This table collects calculated outward shift of the neighbours, density of states near the Fermi level and maximum shift of a host atom for 9 point defects in crystals that contain zirconium. The calculations used PBE+D3(BJ) and were carried out in VASP 6.6.1.

```
crystal     crystal structure                                                                defect  mean outward shift of neighbours (Å)  DOS within 0.4 eV of the Fermi level (states/eV per atom)  max. shift of a host atom (Å)
ZrMoTeS3                 P3m1                     Mo-on-Zr antisite (site 2 of 2), cell of 36 atoms                                 -0.13                                                      0.298                            0.1
ZrMoS4                  P-6m2                                   Mo-on-Zr antisite, cell of 24 atoms                                 -0.11                                                      0.324                            0.1
ZrHfTe2Se2               P2/m                                   Hf-on-Zr antisite, cell of 24 atoms                                 -0.02                                                      0.237                            0.0
ZrTiSe2S2               P-3m1                                           S vacancy, cell of 23 atoms                                  0.04                                                      0.402                            0.0
ZrSnTe2S2                P3m1                    Sn-on-Te antisite (next to 3 Sn), cell of 24 atoms                                  0.06                                                      0.343                            0.5
Zr2SeS3                  P3m1                      Se-on-S antisite (site 2 of 3), cell of 24 atoms                                  0.08                                                      0.218                            0.2
ZrTe2               CdI2 type  Te vacancy, +1% biaxial strain in the (0001) plane, cell of 26 atoms                                  0.28                                                      0.425                            0.3
Zr2Te3Se                 P3m1                            Te vacancy (site 1 of 3), cell of 23 atoms                                  0.28                                                      0.507                            0.6
ZrSnTe4                  P3m1                            Te vacancy (site 1 of 4), cell of 23 atoms                                  0.31                                                      0.583                            0.3
```

The 6 crystals that contain tellurium have a mean maximum shift of a host atom of 0.3 Å, against 0.1 Å for the others. As a rule, the outward shift of the neighbours rises as the maximum shift of a host atom rises, although individual crystals deviate. The Mo-on-Zr antisite in ZrMoTeS3 is an exception to this: its maximum shift of a host atom is larger than that of the Hf-on-Zr antisite in ZrHfTe2Se2 (0.1 Å against 0.0 Å), yet its outward shift of the neighbours is smaller (-0.13 Å against -0.02 Å).